# Table of Debye temperature, Poisson's ratio and density for crystals that contain oxygen

The following table gives the Debye temperature, Poisson's ratio and density of 10 crystals that contain oxygen. The values are results of rigid-ion Morse calculations carried out in LAMMPS.

```
crystal            elastic Debye temperature (K)  Poisson's ratio  density (g/cm³)
GeSn3O8 (Cmmm)                             637.9            0.265              6.8
GeO2 (C2/m)                                676.1            0.284              5.9
MgZn3Ge2O8 (R-3m)                          604.4            0.286              5.8
ZrO2 (P2_1/c)                              664.5            0.243              5.8
BaSrZr2O6 (Pmma)                           571.6            0.263              5.7
Ni4SiGeO8 (F-43m)                          647.9            0.282              5.6
TiZnNi3SiO8 (R3m)                          626.2            0.290              5.3
ZrGeO4 (P2/c)                              494.7            0.367              5.2
MgCo2O3 (P3m1)                             396.5            0.377              4.4
Mg2ZnSiO5 (Cmme)                           655.4            0.291              3.9
```

The Poisson's ratio ranges from 0.243 for ZrO2 to 0.377 for MgCo2O3. The Poisson's ratio and the density broadly run against each other: crystals whose Poisson's ratio is higher mostly have a lower density. The tendency fails for GeO2 relative to BaSrZr2O6: the Poisson's ratio is higher for GeO2 (0.284, as against 0.263), whereas the density is higher (5.9 g/cm³, as against 5.7 g/cm³). For TiZnNi3SiO8 and Mg2ZnSiO5 the Poisson's ratio is nearly equal (0.290, 0.291), while the density differs markedly (5.3 g/cm³, 3.9 g/cm³).